Maximum shift of a host atom and maximum atomic spin moment for a set of point defects in crystals that contain hafnium

Using PBEsol in Quantum ESPRESSO, we obtained the maximum shift of a host atom and maximum atomic spin moment of 6 point defects in crystals that contain hafnium. The table shows them.

| crystal | crystal structure | defect | max. shift of a host atom (Å) | max. spin moment of an atom (μB) |
|---|---|---|---|---|
| ZrHfSi2O8 | I-4m2 | Si vacancy (site 2 of 2), cell of 35 atoms | 0.1 | 0.78 |
| ZrHf3O8 | P-4m2 | Zr vacancy, cell of 47 atoms | 0.2 | 0.58 |
| HfTi2VO8 | Pm | O vacancy (site 8 of 8), cell of 23 atoms | 0.3 | 0.68 |
| Sr2HfSnO6 | I4/m | Sr vacancy, cell of 29 atoms | 0.3 | 0.17 |
| Hf3N4 | I-43d | N interstitial, cell of 29 atoms | 0.6 | 0.15 |
| ZrHfO4 | I4_1md | Hf vacancy, cell of 23 atoms | 0.9 | 0.45 |

In most cases, a larger maximum atomic spin moment goes with a smaller maximum shift of a host atom. The O vacancy in HfTi2VO8 and the Zr vacancy in ZrHf3O8 go against this trend. The maximum atomic spin moment of the O vacancy in HfTi2VO8 is larger (0.68 μB against 0.58 μB). Yet its maximum shift of a host atom is larger: 0.3 Å against 0.2 Å. The maximum shift of a host atom ranges from 0.1 Å for the Si vacancy in ZrHfSi2O8 to 0.9 Å for the Hf vacancy in ZrHfO4.